Calculated ionisation energy, band gap and electron affinity of films with (10-10) faces

What follows is a table of ionisation energy, band gap and electron affinity for 13 films with (10-10) faces, computed with GPAW at the PBE0@PBE level. The calculations start from crystal structures that had previously been relaxed with PBEsol.

| crystal | crystal structure | film | ionisation energy (eV) | band gap (eV) | electron affinity (eV) |
|---|---|---|---|---|---|
| SnO2(10-10) | P3_121 | 10.6 Å | 9.407 | 3.57 | 5.8 |
| Cd4Se3S(10-10) | – | 15 Å, S at the surface | 6.738 | 2.57 | 4.2 |
| Ga2SbP(10-10) | – | 8 Å, P at the surface | 5.995 | 1.90 | 4.1 |
| Ga2InN3(10-10) | – | 8 Å, In at the surface | 5.918 | 1.93 | 4.0 |
| Cd4TeSe3(10-10) | – | 15 Å, Te at the surface | 5.912 | 1.96 | 4.0 |
| CdS(10-10) | wurtzite | 14.3 Å | 6.946 | 3.00 | 3.9 |
| Pb3Te2Se(10-10) | P-3m1 | 15.5 Å | 5.144 | 1.55 | 3.6 |
| AlSb(10-10) | wurtzite | 15.0 Å | 5.493 | 2.19 | 3.3 |
| Zn2SeS(10-10) | P6_3mc | 13.4 Å | 6.615 | 3.40 | 3.2 |
| GaN(10-10) | wurtzite | 5.5 Å | 6.965 | 3.82 | 3.1 |
| AlN(10-10) | wurtzite | 13.5 Å | 6.995 | 4.74 | 2.3 |
| KMgSb(10-10) | P6_3mc | 4.2 Å | 4.260 | 2.15 | 2.1 |
| Ca2PbF6(10-10) | P-3m1 | 10.3 Å | 8.119 | 6.78 | 1.3 |

A larger band gap mostly goes together with a higher ionisation energy in this set, with some exceptions. Set against Ga2SbP(10-10), AlSb(10-10) breaks the pattern: with 2.19 eV its band gap is larger than the 1.90 eV of Ga2SbP(10-10), but with 5.493 eV its ionisation energy is lower than the 5.995 eV of Ga2SbP(10-10). The band gap is largest for Ca2PbF6(10-10), with 6.78 eV, and smallest for Pb3Te2Se(10-10), with 1.55 eV.